Minimum direct gaps for crystals that contain nitrogen

I calculated the minimum direct gaps of 9 crystals that contain nitrogen with HSE06@PBE, using GPAW 26.7.0, and put the results in the table below. I took the crystal structures from an earlier relaxation with LDA and did not relax them again. The mean atomic mass in the table is taken from the formula and is not a calculation result.

```
crystal     structure  minimum direct gap (eV)  mean atomic mass (u)
Rb2Zn3TeN2     P6/mmm                     1.46                    65
SiGeSn2N4      Pmc2_1                     1.62                    49
Ge3N4            P31c                     4.03                    39
Mg2SiSnN4         I-4                     3.83                    31
Al3InN4         Pm-3m                     4.73                    31
Cs2Zn3TeN2     P6/mmm                     1.35                    77
AlGaInN3         P2_1                     3.05                    42
Si4GePbN8         R3m                     2.39                    36
Al5GaN6            R3                     5.28                    24
```

In general, the minimum direct gap goes down as the mean atomic mass goes up. Where the mean atomic mass is higher, the minimum direct gap tends to be smaller. It doesn't hold for every pair. For Ge3N4 I get a mean atomic mass of 39 u and a minimum direct gap of 4.03 eV, for Mg2SiSnN4 a mean atomic mass of 31 u and a minimum direct gap of 3.83 eV, so Ge3N4 has the higher mean atomic mass but its minimum direct gap is larger.